## Results for point defects in crystals that contain calcium: change in volume per atom and distance to the site's neighbours

Below are change in volume per atom and distance to the site's neighbours of 16 point defects in crystals that contain calcium, all computed with MACE-MPA-0 using MACE 0.3.16.

| crystal | crystal structure | defect | change in volume (%) | mean distance to neighbours (Å) |
|---|---|---|---|---|
| SrCaO4 | C2 | Yb-doped, cell of 54 atoms | -0.5 | 2.411 |
| Ca2NiN2 | I4/mmm | Pd-doped, cell of 30 atoms | 0.8 | 1.985 |
| CaPd2 | cubic Laves | Ni-doped, cell of 24 atoms | -1.1 | 2.632 |
| CaPbF4 | R-3m | Sb-doped, −1% biaxial strain in the (0001) plane, cell of 24 atoms | -1.8 | 2.386 |
| CaClF | P4/nmm | Rb-doped, cell of 24 atoms | 7.5 | 2.747 |
| Ca4As2O | I4/mmm | 10% Sn | 1.9 | 3.268 |
| CaCO3 | R-3c | 16.7% Al | 4.1 | 1.700 |
| SrCaOsH6 | F-43m | Co-doped, cell of 36 atoms | -1.6 | 1.559 |
| SrCa3F8 | Pm-3m | 12.5% O | 0.9 | 2.687 |
| Sr2CaO3 | P-3m1 | N-doped, −2.4% biaxial strain in the (0001) plane, cell of 24 atoms | 0.3 | 2.502 |
| Ca2SnO4 | Pbam | Pb-doped, cell of 28 atoms | 1.6 | 2.233 |
| CaSi2 | R-3m | 25% Al | 5.2 | 2.370 |
| BaCaCd4Sb4 | P2/m | 12.5% Ga | -0.9 | 3.110 |
| Ca2Ga2O5 | Ima2 | 25% Cd | 4.6 | 2.186 |
| Ba2CaOsO6 | Fm-3m | 16.7% N | 2.4 | 1.740 |
| CaO | rock salt | 6.25% Ge | 6.0 | 2.671 |

Sorting by the change in volume per atom gives no clear trend in the distance to the site's neighbours.